VASP 6.6.1 was used with PBEsol to calculate the density of states near the Fermi level, maximum atomic spin moment and defect formation energy of 10 point defects in crystals that contain cobalt. The table gives the results.

```
crystal     crystal structure                                                      defect  DOS within 0.4 eV of the Fermi level (states/eV per atom)  max. spin moment of an atom (μB)  defect formation energy (eV)
Fe4Co3Rh               P4/mmm                                Rh vacancy, cell of 31 atoms                                                       0.75                              2.83                           1.4
CoCu                  WC type                                Cu vacancy, cell of 35 atoms                                                       1.06                              1.55                           1.3
CoCuAg2                    Cm  Cu vacancy (next to 5 Ag, 2 Co and 5 Cu), cell of 23 atoms                                                       0.95                              1.74                           1.1
FeCo2NiB4                Amm2    B vacancy (next to 2 B, 4 Co and 3 Ni), cell of 23 atoms                                                       0.67                              0.58                           1.1
Co3Ru2Si5              P4/mmm                  Si vacancy (site 1 of 3), cell of 39 atoms                                                       0.52                              0.04                           0.9
Al2CoCu                P4/mmm                         Cu-on-Co antisite, cell of 32 atoms                                                       0.40                              0.00                           0.8
CoS2                     Pa-3                                 S vacancy, cell of 23 atoms                                                       0.66                              0.00                           0.7
MnCoB2                  I-4m2                         Co-on-Mn antisite, cell of 32 atoms                                                       0.61                              1.72                           0.4
FeCo4Ni3                P-4m2                         Ni-on-Fe antisite, cell of 32 atoms                                                       1.05                              2.67                           0.2
FeCo2Ni4Pt              P-4m2                         Pt-on-Fe antisite, cell of 32 atoms                                                       1.17                              2.70                           0.0
```

No clear trend links the density of states near the Fermi level to the defect formation energy in these crystals.

Defect energies refer to exchange of atoms with the pure elements. The defects are neutral.